**Table: effective electron mass and band gap for crystals that contain oxygen**

Runs with RPBE in GPAW 26.7.0 give the effective electron mass and band gap of 14 crystals that contain oxygen shown below. The geometries are those relaxed beforehand with PBEsol. Unlike the other values, the mean atomic mass follows directly from the formula.

\begin{tabular}{lrrr}
\hline
crystal & electron mass (mₑ) & band gap (eV) & mean atomic mass (u) \\
\hline
Sr2GaSbO6 (Fm-3m) & 0.20 & 1.2 & 46.27 \\
TiPb3O6 (P4/mmm) & 0.23 & 0.4 & 76.55 \\
AlInO3 (R3c) & 0.29 & 2.6 & 37.96 \\
ScAlBi2O6 (P-6m2) & 0.31 & 1.3 & 58.59 \\
LuGaO3 (P6\_3/mmc) & 0.33 & 2.5 & 58.54 \\
KCaZrBiO6 (F-43m) & 0.35 & 1.8 & 47.54 \\
SiGeO4 (P2\_1/c) & 0.35 & 2.8 & 27.45 \\
Cs3Rb5O4 (R3m) & 0.39 & 0.7 & 74.17 \\
GeO2 (P3\_221) & 0.43 & 3.6 & 34.88 \\
Na3AgH4O4 (Cm) & 0.44 & 1.3 & 20.41 \\
KCaZrNbO6 (F-43m) & 0.49 & 2.5 & 35.93 \\
Si2GeO6 (C2) & 0.55 & 5.0 & 24.98 \\
NbAlSi2O8 (I-4m2) & 1.52 & 3.2 & 25.34 \\
YNbSi2O8 (I-4m2) & 2.33 & 2.8 & 30.50 \\
\hline
\end{tabular}

Of all entries, Sr2GaSbO6 shows the smallest effective electron mass, 0.20 mₑ, and YNbSi2O8 the largest effective electron mass, 2.33 mₑ. A larger effective electron mass mostly comes with a lower mean atomic mass. Compare Cs3Rb5O4 with AlInO3: the effective electron mass of Cs3Rb5O4 is larger at 0.39 mₑ (against 0.29 mₑ), but its mean atomic mass of 74.17 u is higher than the 37.96 u of AlInO3. A further exception involves YNbSi2O8 and Na3AgH4O4. Of the two, YNbSi2O8 has the larger effective electron mass (2.33 mₑ versus 0.44 mₑ) and yet the higher mean atomic mass (30.50 u versus 20.41 u).

The calculations say nothing about whether all these crystals can be made, and some of them are known only on paper.